This table collects the calculated density, band gap and mean nearest-neighbour distance of 9 crystals that contain indium. All values come from PBE calculations carried out in ABINIT.

```
crystal,structure,density (g/cm³),band gap (eV),mean nearest-neighbour distance (Å)
InAu3,Cu3Au type,15.5,0.00,2.993
In2PN,P3m1,5.4,0.00,2.298
HfIn3N4,Pm-3m,9.1,0.00,2.360
ScInN2,P4/mmm,6.3,0.39,2.302
ZnIn2Se4,I-42m,5.1,0.83,2.539
InTl2SbS4,I-42m,5.3,0.91,2.688
ScIn3N4,P-43m,5.9,1.03,2.141
Al3Ga2InN6,Cm,4.9,2.03,1.934
InPS4,I-4,2.9,2.31,2.141
```

The densities and band gaps broadly run in opposite directions: crystals with a higher density mostly show a smaller band gap. ScInN2 is an exception: its density is higher than that of In2PN (6.3 g/cm³ against 5.4 g/cm³), yet its band gap is larger (0.39 eV against 0.00 eV).